Films with (001) faces and their calculated density of states near the Fermi level and work function

Listed below are density of states near the Fermi level and work function for 15 films with (001) faces. None of the values is measured, since all come from rev-vdW-DF2 calculations in VASP. The atomic positions and cell shapes had been optimised with PBE in advance.

| crystal | crystal structure | film | DOS within 0.2 eV of the Fermi level (states/eV per atom) | work function (eV) |
|---|---|---|---|---|
| AlNi3Si2(001) | – | 8 Å, Al at the surface | 0.414 | 4.197 |
| Ge3S2O4(001) | – | 9 Å, S at the surface | 0.082 | 4.816 |
| NiSi(001) | – | 8 Å, Si at the surface | 0.478 | 4.695 |
| VPt2(001) | – | 13 Å, Pt at the surface | 1.163 | 5.513 |
| Ge3Se2O4(001) | – | 9 Å, Se at the surface | 0.362 | 5.161 |
| Ni3Si2Ge(001) | – | 8 Å, Ge at the surface | 0.386 | 4.752 |
| Nb4N5(001) | I4/m | 8.6 Å | 0.376 | 3.624 |
| RhSe2(001) | Pa-3 | 12.2 Å | 0.426 | 4.969 |
| RhGe(001) | Pnma | 13.0 Å | 0.480 | 4.706 |
| NaHg(001) | Cmcm | 10.7 Å | 0.378 | 3.032 |
| Zn2Al5(001) | C2/m | 8.3 Å | 0.372 | 4.314 |
| VO2(001) | P4_2/mnm | 5.7 Å | 0.510 | 5.120 |
| HfN(001) | rock salt | 4.5 Å | 0.490 | 3.218 |
| Al2Ga(001) | Immm | 17.4 Å | 0.465 | 4.350 |
| AuSn4(001) | Ccce | 13.3 Å | 0.577 | 4.426 |

Within this table, the work function and the density of states near the Fermi level show no evident correlation.